We calculated the electron affinity and ionisation energy of 9 films that contain selenium with PBEsol in SIESTA, and the table collects the results. Before these calculations, the crystal structures had been relaxed with HSE06.

```
crystal            crystal structure    film  electron affinity (eV)  ionisation energy (eV)
MgZnSe2(110)                   I-42d   6.2 Å                   3.402                    5.93
Zn3Hg2Se5(100)                  Imm2   8.2 Å                   4.254                    5.68
Zn4CdTeSe4(11-20)                R3m   6.1 Å                   3.713                    5.65
HfCu2Se3(110)                   C2/m  11.2 Å                   4.456                    5.39
Ag2SiSe3(010)                 Cmc2_1  10.8 Å                   4.101                    5.28
Mg6Se5S(010)                    C2/m   5.7 Å                   4.348                    4.46
Pb5Te3Se2(11-20)                R-3m   6.7 Å                   4.321                    4.45
Sr5TeSe4(001)                   I4/m   9.4 Å                   1.866                    4.34
MgSn2Pb2Se5(010)                Imm2  12.0 Å                   3.534                    4.23
```

HfCu2Se3(110) has the largest electron affinity in the table, 4.456 eV, and Sr5TeSe4(001) the smallest, 1.866 eV. The ionisation energy and the electron affinity vary here without a clear connection. A mean electron affinity of 3.300 eV holds for the 3 crystals that contain tellurium, against 4.016 eV for the rest.